Calculated mean nearest-neighbour distance and density of states near the Fermi level of films that contain silicon

We begin with a table of 10 films that contain silicon. It shows the mean nearest-neighbour distance and density of states near the Fermi level of each crystal, calculated in VASP with PBEsol.

<table>
<tr><th>crystal</th><th>crystal structure</th><th>film</th><th>mean nearest-neighbour distance (Å)</th><th>DOS within 0.2 eV of the Fermi level (states/eV per atom)</th></tr>
<tr><td>CrCo2Si(110)</td><td>Heusler</td><td>5.9 Å</td><td>2.34</td><td>1.16</td></tr>
<tr><td>ScHfSi(10-10)</td><td>P6_3/mmc</td><td>8.1 Å</td><td>2.76</td><td>1.07</td></tr>
<tr><td>FeSi(110)</td><td>CsCl type</td><td>5.8 Å</td><td>2.35</td><td>1.01</td></tr>
<tr><td>LuOs2Si2(100)</td><td>I4/mmm</td><td>8.2 Å</td><td>2.50</td><td>0.84</td></tr>
<tr><td>NbWSi4(100)</td><td>Cmmm</td><td>6.8 Å</td><td>2.57</td><td>0.80</td></tr>
<tr><td>HfPtSi2(010)</td><td>Pmc2_1</td><td>13.6 Å</td><td>2.53</td><td>0.57</td></tr>
<tr><td>ZrNiSi2(010)</td><td>Pmn2_1</td><td>11.3 Å</td><td>2.43</td><td>0.51</td></tr>
<tr><td>Ni2SiGe(010)</td><td>Pmc2_1</td><td>11.2 Å</td><td>2.28</td><td>0.50</td></tr>
<tr><td>Mg2PtSi(10-10)</td><td>–</td><td>7 Å, Mg at the surface</td><td>2.54</td><td>0.46</td></tr>
<tr><td>TaPt4Si2Ge(100)</td><td>–</td><td>7 Å, Ta at the surface</td><td>2.45</td><td>0.43</td></tr>
</table>

Among these crystals, the mean nearest-neighbour distance is largest for ScHfSi(10-10) and smallest for Ni2SiGe(010), with values of 2.76 Å and 2.28 Å respectively. Knowing the density of states near the Fermi level of a crystal in this table does not allow a reliable guess at its mean nearest-neighbour distance.